We run revPBE calculations in SIESTA 5.4.2 on 7 crystals of two elements and collect their Fermi velocity, elastic constant C11, density of states near the Fermi level and Poisson's ratio in the table below.

```
crystal,mean Fermi velocity (×10⁵ m/s),C11 (GPa),DOS within 0.2 eV of the Fermi level (states/eV per atom),Poisson's ratio
ZrC (rock salt),5.67,451.2,0.15,0.20
NbIr3 (Cu3Au type),5.90,506.2,0.41,0.24
NbRh3 (Cu3Au type),4.96,387.1,0.62,0.26
FePd3 (Cu3Au type),3.21,218.3,0.76,0.32
MnPt3 (Cu3Au type),4.09,268.0,0.83,0.32
LaHg (CsCl type),3.40,64.8,1.36,0.35
Pd3Pt (Cu3Au type),2.53,216.3,2.02,0.37
```

The table shows a clear tendency. Crystals whose Poisson's ratio is higher mostly have an elastic constant C11 that is lower. One exception shows up with NbIr3 and ZrC: NbIr3 has the higher Poisson's ratio (0.24 against 0.20), and still its elastic constant C11 is higher, 506.2 GPa against 451.2 GPa. The elastic constant C11 runs from 64.8 GPa for LaHg up to 506.2 GPa for NbIr3.